The table below lists the calculated outward shift of the neighbours, maximum shift of a host atom and density of states near the Fermi level of 10 point defects in crystals that contain tungsten. All values were obtained with PBE+D3(BJ) in VASP.

| crystal | crystal structure | defect | mean outward shift of neighbours (Å) | max. shift of a host atom (Å) | DOS within 0.4 eV of the Fermi level (states/eV per atom) |
|---|---|---|---|---|---|
| TiWTe2S2 | P-6m2 | S-on-W antisite, cell of 24 atoms | 0.153 | 0.287 | 0.5 |
| NbW3SeS7 | P3m1 | S vacancy (site 4 of 7), cell of 35 atoms | 0.108 | 0.186 | 0.2 |
| WMo3Te5Se3 | Pm | Se vacancy (next to 2 Mo and 1 W), cell of 23 atoms | 0.091 | 0.120 | 0.4 |
| W3MoTe4S4 | Pm | S vacancy (site 4 of 4), cell of 23 atoms | 0.091 | 0.152 | 0.4 |
| TaWS4 | P-3m1 | S-on-Ta antisite, cell of 36 atoms | 0.060 | 0.206 | 0.3 |
| TaWSe3S | P3m1 | Se-on-S antisite, cell of 24 atoms | 0.030 | 0.030 | 0.4 |
| TaW2MoSe8 | Pmm2 | Ta-on-W antisite (site 1 of 2), cell of 24 atoms | 0.029 | 0.056 | 0.3 |
| TaWSe2S2 | P-6m2 | Se-on-S antisite, cell of 24 atoms | 0.028 | 0.028 | 0.4 |
| TaWMo2Se8 | P3m1 | Se vacancy (site 6 of 8), cell of 35 atoms | 0.007 | 0.081 | 0.3 |
| NbWMo2S8 | P3m1 | S vacancy (site 6 of 8), cell of 35 atoms | 0.003 | 0.079 | 0.2 |

- The spread in maximum shift of a host atom is bounded by the Se-on-S antisite in TaWSe2S2, at 0.028 Å, and the S-on-W antisite in TiWTe2S2, at 0.287 Å.
- There is a general tendency for the maximum shift of a host atom to be larger where the outward shift of the neighbours is larger.
- One departure from the rule concerns the Se-on-S antisite in TaWSe3S and the Se vacancy in TaWMo2Se8. Although the Se-on-S antisite in TaWSe3S has the larger outward shift of the neighbours (0.030 Å, compared with 0.007 Å), its maximum shift of a host atom of 0.030 Å is smaller than the 0.081 Å of the Se vacancy in TaWMo2Se8.
- A further departure from the trend concerns the Se-on-S antisite in TaWSe2S2 and the S vacancy in NbWMo2S8. Although the outward shift of the neighbours of the Se-on-S antisite in TaWSe2S2 is larger, at 0.028 Å compared with 0.003 Å, its maximum shift of a host atom is smaller, with 0.028 Å against 0.079 Å for the S vacancy in NbWMo2S8.
- Separating out the 6 crystals that contain selenium gives an average maximum shift of a host atom of 0.084 Å for this group and 0.181 Å for all others.